## Values of maximum gap near the Fermi level and distance to the site's neighbours in point defects in crystals that contain nitrogen

Below are 12 point defects in crystals that contain nitrogen with their maximum gap near the Fermi level and distance to the site's neighbours, each calculated with PBEsol using the unnamed plane-wave code.

| crystal | crystal structure | defect | max. gap near the Fermi level (eV) | mean distance to neighbours (Å) |
|---|---|---|---|---|
| CuCSN | R3m | B-doped, cell of 52 atoms | 2.0 | 1.27 |
| BN | – | O-doped, sheet, cell of 32 atoms | 4.5 | 1.49 |
| Zn2PN3 | Cmc2_1 | Ge-doped, cell of 36 atoms | 2.5 | 1.84 |
| Ga3AlN4 | Cm | Zn-doped, cell of 32 atoms | 2.2 | 1.99 |
| Ga3InN4 | P6_3mc | Zn-doped, cell of 32 atoms | 1.0 | 2.01 |
| AgCSN | C2/c | Te-doped, cell of 32 atoms | 2.1 | 2.03 |
| AlGa7N8 | P3m1 | 3.57% Mg | 2.0 | 2.03 |
| Ga3In2N5 | R3m | 12.5% Sn | 0.3 | 2.06 |
| Mg2PN3 | Cmc2_1 | Mn-doped, cell of 48 atoms | 1.7 | 2.10 |
| PtN2 | Pa-3 | Bi-doped, cell of 24 atoms | 0.7 | 2.28 |
| LaN3O6 | R3m | Hf-doped, cell of 50 atoms | 2.0 | 2.29 |
| Hf3N4 | I-43d | La-doped, cell of 28 atoms | 0.9 | 2.46 |

Crystals with a larger maximum gap near the Fermi level tend to have a smaller distance to the site's neighbours, though not in every case. Zn-doped Ga3AlN4 runs against this trend. Its maximum gap near the Fermi level is larger than that of B-doped CuCSN (2.2 eV against 2.0 eV), yet its distance to the site's neighbours is larger (1.99 Å against 1.27 Å). The maximum gap near the Fermi level ranges from 0.3 eV for Ga3In2N5 with 12.5% Sn to 4.5 eV for O-doped BN.